Each of the 13 films that contain vanadium in the table has been treated with PBEsol in SIESTA, and the surface energy, work function and net spin moment per atom given there are the results of these calculations.

| crystal | crystal structure | film | surface energy (J/m²) | work function (eV) | net moment per atom (μB) |
|---|---|---|---|---|---|
| V2O3(0001) | R-3c | 9.5 Å | 2.0 | 2.9 | 0.57 |
| TaVN2(11-20) | P-6m2 | 5.7 Å | 3.4 | 3.8 | 0.14 |
| VMo2Si5Ge(010) | Cm | 9.0 Å | 2.4 | 4.1 | 0.05 |
| TiVSi4(110) | F222 | 6.0 Å | 2.7 | 4.1 | 0.20 |
| VFe(110) | CsCl type | 8.0 Å | 2.9 | 4.3 | 0.07 |
| TiVO4(100) | I-4m2 | 5.6 Å | 0.7 | 4.6 | 0.13 |
| TaVO4(010) | Cmmm | 13.3 Å | 0.7 | 4.6 | 0.33 |
| VO2(001) | rutile | 5.6 Å | 1.3 | 4.7 | 0.33 |
| HfVO4(010) | Cmmm | 9.9 Å | 0.8 | 4.8 | 0.17 |
| NbVSe4(001) | P2_1/c | 11.5 Å | 0.8 | 5.0 | 0.15 |
| HfVSe4(001) | P2_1/c | 11.9 Å | 0.7 | 5.0 | 0.17 |
| ZrVSe4(010) | Pc | 6.3 Å | 0.8 | 5.2 | 0.17 |
| VGeO4(100) | Cmmm | 6.3 Å | 0.7 | 6.0 | 0.17 |

Across these crystals, surface energy and net spin moment per atom appear to vary independently of one another. The 6 crystals that contain oxygen have a mean net spin moment per atom of 0.28 μB, compared with 0.14 μB for the rest. Of the crystals listed, V2O3(0001) has the largest net spin moment per atom, at 0.57 μB, and VMo2Si5Ge(010) the smallest, at 0.05 μB.